A table of computed lattice parameter a, minimum optical phonon frequency and density for crystals of space group Cmmm that contain fluorine

Computed values of the lattice parameter a, minimum optical phonon frequency and density are given for 7 crystals of space group Cmmm that contain fluorine. We used PET-MAD-S 1.6 within UPET 0.3.1.

```
crystal  a (Å)  min. optical phonon at Γ (cm⁻¹)  density (g/cm³)
RbK3F4   7.642                            79.96            2.939
MgZnF4   6.586                            79.87            4.101
Cs3RbF4  8.392                            44.98            4.473
AgAsF4   7.380                          -317.51            4.502
AgSbF4   7.403                          -235.61            4.845
NbNF     6.728                          -266.71            5.528
AgBiF4   7.466                           -62.61            5.993
```

In most cases, the crystals with a higher density have a lower minimum optical phonon frequency. The trend does not hold for AgBiF4 and AgAsF4. AgBiF4 has a density of 5.993 g/cm³, which is higher than the 4.502 g/cm³ of AgAsF4. Its minimum optical phonon frequency of -62.61 cm⁻¹ is still higher than the -317.51 cm⁻¹ of AgAsF4. A negative phonon frequency in this table corresponds to an imaginary mode. This result implies that the crystal is not stable in the given structure.